We ran r2SCAN calculations in GPAW 26.7.0 for 7 crystals of space group P3m1 that contain selenium. The table shows the resulting net spin moment per atom, density of states near the Fermi level and degree of spin polarisation near the Fermi level. Before the calculations, the structures were relaxed with rev-vdW-DF2.

| crystal | net moment per atom (μB) | DOS within 0.2 eV of the Fermi level (states/eV per atom) | degree of spin polarisation (%) |
|---|---|---|---|
| CrTeSe | 0.8 | 0.4 | 39.9 |
| InFeTeSe | 0.7 | 0.4 | 50.6 |
| PdReSe2S2 | 0.2 | 0.6 | 49.2 |
| VMoTe3Se | 0.2 | 0.2 | 65.4 |
| VPtSnSe6 | 0.1 | 0.3 | 73.8 |
| VPt2Se3S3 | 0.1 | 0.3 | 71.1 |
| HfVSnSe6 | 0.1 | 0.3 | 72.9 |

VPtSnSe6 has the highest degree of spin polarisation near the Fermi level, at 73.8 %. CrTeSe has the lowest degree of spin polarisation near the Fermi level, at 39.9 %. Where the degree of spin polarisation near the Fermi level is higher, the net spin moment per atom is usually smaller. Not all crystals follow this. InFeTeSe has a higher degree of spin polarisation near the Fermi level than PdReSe2S2, 50.6 % against 49.2 %. Its net spin moment per atom, 0.7 μB, is still larger than the 0.2 μB of PdReSe2S2. Crystals that contain vanadium (4 of them) average 70.8 % in degree of spin polarisation near the Fermi level, the rest 46.6 %.